**Density, transverse speed of sound and Young's modulus of crystals that contain zirconium**

This entry collects calculated values of the density, transverse speed of sound and Young's modulus for 10 crystals that contain zirconium. All calculations were carried out in the chgnet package at the CHGNet 0.3.0 level.

\begin{tabular}{lrrrr}
\hline
crystal & structure & density (g/cm³) & transverse speed of sound (km/s) & Young's modulus (GPa) \\
\hline
ZrHfTa2O8 & C222 & 7.6 & 1.6 & 58 \\
ZrZn & CsCl type & 7.0 & 1.1 & 26 \\
Zr3WO8 & P1 & 6.6 & 2.6 & 125 \\
ZrWO4 & P2/c & 6.5 & 1.9 & 69 \\
ZrV & CsCl type & 6.4 & 2.0 & 70 \\
ZrHfGe2O8 & C222 & 5.9 & 2.6 & 114 \\
ZrHfMo2O8 & C222 & 5.8 & 2.2 & 79 \\
SrZrO3 & cubic perovskite & 5.1 & 3.5 & 165 \\
ZrGeO4 & P2/c & 5.0 & 3.2 & 141 \\
ZrSO & P2\_13 & 4.8 & 1.7 & 41 \\
\hline
\end{tabular}

Among the crystals listed, SrZrO3 has the highest Young's modulus, at 165 GPa, and ZrZn the lowest, at 26 GPa. For most pairs of crystals in the table, the one with the higher transverse speed of sound also has the higher Young's modulus. An exception is ZrSO compared with ZrHfTa2O8: its transverse speed of sound is higher, 1.7 km/s against 1.6 km/s, yet its Young's modulus, 41 GPa, is lower than the 58 GPa of ZrHfTa2O8.